This section turns to 10 crystals of three elements, whose densities of states near the Fermi level were computed with PBEsol as implemented in GPAW and are listed in the table that follows. The mean atomic mass requires no calculation, since it is fixed by the chemical formula alone.

| crystal | mean atomic mass (u) | DOS within 0.2 eV of the Fermi level (states/eV per atom) |
|---|---|---|
| Sc4CdPb (P-6m2) | 83 | 1.393 |
| V2MnSi (Heusler) | 46 | 1.352 |
| Ti2CoPt (P4/mmm) | 87 | 1.262 |
| Zr2NbC (P6_3/mmc) | 72 | 0.911 |
| ZnAgPt6 (P4/mmm) | 168 | 0.790 |
| WMoSi2 (P-3m1) | 84 | 0.475 |
| TiVO4 (Cmmm) | 27 | 0.464 |
| Li2AgGe (Heusler) | 49 | 0.293 |
| ZnAuAs (half-Heusler) | 112 | 0.259 |
| ScAl2As3 (P-6m2) | 54 | 0.236 |

In this table, the mean atomic mass and the density of states near the Fermi level do not appear to be related in any clear way.